The following table gives calculated values of minimum direct gap and ionisation energy for 7 films that contain magnesium. All values were obtained with WC in GPAW. These calculations start from structures that had already been relaxed with PBE.

```
crystal           crystal structure                    film  minimum direct gap (eV)  ionisation energy (eV)
MgZn2CdTe4(010)                  Cm                   9.0 Å                     1.77                    5.44
MgF2(001)                    rutile                   6.2 Å                     6.29                    8.31
MgSiO3(001)                       –   7 Å, O at the surface                     3.29                    6.69
Mg3Si3Se2O7(001)                  –  7 Å, Se at the surface                     1.02                    4.93
Mg3Si3S2O7(001)                   –   7 Å, S at the surface                     1.71                    6.01
MgTi2O5(001)                   Cmcm                   5.1 Å                     2.96                    6.06
MgZnO2(11-20)                   R3m                   9.8 Å                     1.89                    5.63
```

A larger minimum direct gap is, for the most part, accompanied by a higher ionisation energy. MgZn2CdTe4(010) departs from this tendency. Its minimum direct gap is larger than that of Mg3Si3S2O7(001) (1.77 eV against 1.71 eV), yet its ionisation energy is lower (5.44 eV against 6.01 eV).